The following table collects the calculated maximum atomic spin moment and maximum gap near the Fermi level of 7 point defects in crystals that contain lithium. The calculations were carried out in VASP at the AM05 level. The geometries on which these values rest were obtained by relaxation with r2SCAN.

```
crystal	crystal structure	defect	max. spin moment of an atom (μB)	max. gap near the Fermi level (eV)
Li3ClO	Pm-3m	N-doped, cell of 40 atoms	0.5	3.78
Li2NiO2	Immm	Li vacancy, cell of 44 atoms	0.1	0.45
Li3BrCl2	Immm	Se-doped, cell of 30 atoms	0.4	4.14
Li6PBrO5	F-43m	P vacancy, cell of 51 atoms	1.0	4.09
Li3PS4	I-42m	P-on-S antisite, cell of 32 atoms	0.3	1.86
LiNbO3	R3c	7.14% Te	0.2	2.06
Li5NCl2	R-3m	C-doped, cell of 32 atoms	0.3	1.24
```

The maximum gap near the Fermi level and the maximum atomic spin moment tend to rise together across the table. Of LiNbO3 with 7.14% Te and C-doped Li5NCl2, it is LiNbO3 with 7.14% Te that has the larger maximum gap near the Fermi level (2.06 eV, against 1.24 eV for C-doped Li5NCl2). Its maximum atomic spin moment, however, is smaller: 0.2 μB against 0.3 μB. Of all crystals listed, Se-doped Li3BrCl2 has the largest maximum gap near the Fermi level (4.14 eV) and the Li vacancy in Li2NiO2 the smallest (0.45 eV). Although the maximum gap near the Fermi level of Se-doped Li3BrCl2 (4.14 eV) is close to that of the P vacancy in Li6PBrO5 (4.09 eV), their maximum atomic spin moment differs markedly: 0.4 μB against 1.0 μB.